The table lists the maximum atomic spin moments of 9 crystals that contain aluminium, calculated with r2SCAN in VASP 6.6.1. Before these calculations, all structures had been relaxed with PBE+U. The mean atomic mass follows directly from each formula.

| crystal | max. spin moment of an atom (μB) | mean atomic mass (u) |
|---|---|---|
| MnAl4O7 (C2/c) | 4.6 | 22.9 |
| Al3FeB6O15 (R3) | 4.2 | 17.7 |
| Al3FeO6 (Pc) | 4.1 | 23.3 |
| Mn3AlB6O15 (R3) | 3.8 | 19.9 |
| Sr2CrAl3O8 (P2_1) | 2.8 | 31.2 |
| Al4CoO7 (C2/c) | 2.7 | 23.2 |
| Ca2AlNiO5 (Ima2) | 1.1 | 27.3 |
| Mg2AlNiO5 (Ima2) | 1.0 | 23.8 |
| Al7CoBi4O18 (P2) | 0.0 | 45.7 |

MnAl4O7 has the largest maximum atomic spin moment, 4.6 μB, and Al7CoBi4O18 the smallest, 0.0 μB. In most cases, the crystals with the larger maximum atomic spin moment have the lower mean atomic mass. One exception is Sr2CrAl3O8. Its maximum atomic spin moment is larger than that of Mg2AlNiO5, 2.8 μB against 1.0 μB, but its mean atomic mass is higher, 31.2 u against 23.8 u.